Computed mean nearest-neighbour distance and band gap for a set of crystals of space group R-3m

SIESTA calculations at the PBE+D3 level supplied the mean nearest-neighbour distance and band gap of the 9 crystals of space group R-3m collected here. No calculation is behind the mean atomic mass. The formula of each crystal determines it.

| crystal | mean atomic mass (u) | mean nearest-neighbour distance (Å) | band gap (eV) |
|---|---|---|---|
| B6Sb | 26.7 | 1.83 | 2.19 |
| AgBiO2 | 87.2 | 2.16 | 0.93 |
| Bi2S3 | 102.8 | 2.80 | 0.54 |
| Sb2S3 | 67.9 | 2.75 | 0.21 |
| Bi2Te3 | 160.2 | 3.13 | 0.23 |
| CdCl2 | 61.1 | 2.67 | 3.48 |
| LiAlO2 | 16.5 | 1.97 | 6.32 |
| Mg8As4Br3Cl | 48.1 | 2.74 | 0.56 |
| RbLaO2 | 64.1 | 2.60 | 3.49 |

- Sb2S3 has the smallest band gap in the set, 0.21 eV, while that of LiAlO2 is the largest, at 6.32 eV.
- In most rows, band gap and mean nearest-neighbour distance pull in opposite directions: a larger band gap usually comes with a smaller mean nearest-neighbour distance.
- One pair that goes against it is CdCl2 and AgBiO2. Although CdCl2 has the larger band gap, 3.48 eV compared with 0.93 eV, its mean nearest-neighbour distance of 2.67 Å is larger than the 2.16 Å of AgBiO2.
- Splitting the table helps: the 3 entries that contain oxygen average 3.58 eV in band gap, the remaining ones 1.20 eV.